Each of the 14 point defects in crystals that contain iridium in the table has its maximum shift of a host atom, density of states near the Fermi level, defect formation energy and outward shift of the neighbours from a calculation with PBE, run in VASP 6.6.1.

```
crystal     crystal structure                                                                         defect  max. shift of a host atom (Å)  DOS within 0.4 eV of the Fermi level (states/eV per atom)  defect formation energy (eV)  mean outward shift of neighbours (Å)
ZnIr2Si2                P-3m1                                                   Ir vacancy, cell of 29 atoms                          0.657                                                        0.3                           1.6                                 −0.17
Ir3RuO8                  Cmmm                                      O vacancy (site 2 of 3), cell of 23 atoms                          0.213                                                        0.5                           3.3                                 −0.13
Al4CuIr                  I422                                                   Ir vacancy, cell of 23 atoms                          0.162                                                        0.4                           2.7                                 −0.06
PtIrSi2                P2_1/m                                                   Ir vacancy, cell of 31 atoms                          0.172                                                        0.2                           2.3                                 −0.05
Cu2Ir               CdI2 type         Ir vacancy, −1.5% biaxial strain in the (0001) plane, cell of 26 atoms                          0.060                                                        0.7                           1.6                                 −0.03
Ir                        fcc                                                   Ir vacancy, cell of 26 atoms                          0.031                                                        1.1                           2.1                                 −0.03
CoIr                     R-3m  Co-on-Ir antisite, −1.5% biaxial strain in the (0001) plane, cell of 32 atoms                          0.034                                                        1.4                          −0.3                                 −0.03
Rh3IrO8                  C2/m                                      O vacancy (site 3 of 3), cell of 23 atoms                          0.053                                                        0.6                           2.6                                 −0.02
PdPt2IrSi4                 Pm              Ir-on-Pt antisite (next to 2 Pd, 2 Pt and 6 Si), cell of 32 atoms                          0.061                                                        0.2                          −0.1                                 −0.02
Ti3Ir                   Pm-3n                                            Ir-on-Ti antisite, cell of 32 atoms                          0.042                                                        1.2                          −2.2                                 −0.02
RhIrO4                   Cmmm                                            Ir-on-Rh antisite, cell of 24 atoms                          0.012                                                        0.5                           0.2                                 −0.01
IrO2                 P4_2/mnm                                                   Ir vacancy, cell of 23 atoms                          0.140                                                        0.6                           2.8                                  0.10
Lu2AgIrBi2                R3m                                            Lu-on-Ir antisite, cell of 24 atoms                          0.350                                                        0.4                           4.0                                  0.18
YCoIrSi2                I-4m2                                             Y-on-Co antisite, cell of 25 atoms                          0.276                                                        0.5                           2.7                                  0.28
```

For these crystals, the outward shift of the neighbours and the density of states near the Fermi level appear unrelated. The Y-on-Co antisite in YCoIrSi2 has the largest outward shift of the neighbours in the table, 0.28 Å, and the Ir vacancy in ZnIr2Si2 has the smallest, at −0.17 Å. Each defect is neutral. Atoms removed or added are exchanged with the pure elements, and the energies refer to this exchange.